Calculated band gap, mean nearest-neighbour distance and density for crystals that contain phosphorus

Here you find calculated band gap, mean nearest-neighbour distance and density for 15 crystals that contain phosphorus. The method is PBE+D3(BJ), and the program is CP2K 2026.2. The mean atomic mass does not come from the calculations. You can get it from the formula alone.

```
crystal            mean atomic mass (u)  band gap (eV)  mean nearest-neighbour distance (Å)  density (g/cm³)
In5Sb2As2P (R3m)                  99.84            0.0                                 2.68              5.4
LaP (rock salt)                   84.94            0.0                                 3.00              5.2
Al2Ga2Sb3P (P3m1)                 73.71            0.0                                 2.55              4.6
In5Sb3AsP (R3m)                  104.53            0.0                                 2.70              5.4
AlP (rock salt)                   28.98            0.0                                 2.51              3.1
Ga4PN3 (P-43m)                    43.99            0.0                                 2.05              5.4
In4As3P (Cm)                      89.38            0.0                                 2.61              5.3
GaP (NiAs type)                   50.35            0.0                                 2.56              5.0
P2C (Pa-3)                        24.65            0.0                                 2.15              3.5
SnP2 (Pa-3)                       60.22            0.0                                 2.33              4.7
As2P5Br3 (Cm)                     54.44            0.0                                 2.45              4.1
GaB5P3N3 (Amm2)                   21.56            0.0                                 1.62              2.7
GaIn4As2P3 (Cm)                   77.18            0.2                                 2.51              5.0
Ga3InAs3P (Pm)                    72.47            0.2                                 2.44              5.1
AlIn4As2P3 (Cm)                   72.90            0.5                                 2.51              4.7
```

As a rule, a larger mean nearest-neighbour distance comes with a higher mean atomic mass. There may be exceptions. The trend is not strict. For AlP the mean nearest-neighbour distance is 2.51 Å, for SnP2 it is 2.33 Å. So AlP has the larger mean nearest-neighbour distance. But the mean atomic mass of AlP (28.98 u) is lower than that of SnP2 (60.22 u). Compare GaP with GaIn4As2P3 as well. The mean nearest-neighbour distance is 2.56 Å for GaP and 2.51 Å for GaIn4As2P3. So GaP has the larger mean nearest-neighbour distance. But the mean atomic mass of GaP (50.35 u) is lower than that of GaIn4As2P3 (77.18 u). This is a further exception. LaP has the largest mean nearest-neighbour distance in the table, with 3.00 Å. GaB5P3N3 has the smallest mean nearest-neighbour distance, with 1.62 Å.